The lattice parameter a and shear modulus shown below were not measured but calculated, with MACE-MPA-0+D3(BJ) in MACE 0.3.16, for 12 crystals of space group Cmm2. One column needs no calculation at all: the mean atomic mass comes straight from the formula of each crystal.

```
crystal      mean atomic mass (u)  a (Å)  shear modulus (GPa)
YAlGa2N4                       39  6.755                 51.5
SiGe2SnO8                      35  6.269                133.0
HfGe2SnO8                      48  6.520                102.7
Al2Ga2SbAs3                    67  8.180                 30.9
MgCd3Se2S2                     73  8.370                 12.6
ZnCd3Te2Se2                   102  8.791                 13.7
ZrHfSn2O8                      53  6.825                 84.5
NbCu3Te2S2                     75  7.927                 26.4
SiGeSn2O8                      39  6.426                119.2
BeCd3Se2S2                     71  7.997                 19.2
ZrHfGe2O8                      45  6.553                 96.1
Si2GeSnO8                      31  6.160                149.2
```

If we sort the table by shear modulus, Si2GeSnO8 comes out on top with 149.2 GPa, and MgCd3Se2S2 sits at the bottom with 12.6 GPa. In most cases, the crystal with the higher shear modulus of a pair is also the one whose lattice parameter a is smaller, so one property tends to fall as the other rises. We should not expect the rule to hold for every pair. For Al2Ga2SbAs3 and NbCu3Te2S2, the shear modulus values are 30.9 GPa and 26.4 GPa, so Al2Ga2SbAs3 has the higher one, but the lattice parameter a values are 8.180 Å and 7.927 Å, and the lattice parameter a of Al2Ga2SbAs3 is larger. It can also help to split the table into groups. The 6 crystals that contain oxygen have a mean shear modulus of 114.1 GPa, while the rest have a mean of 25.7 GPa.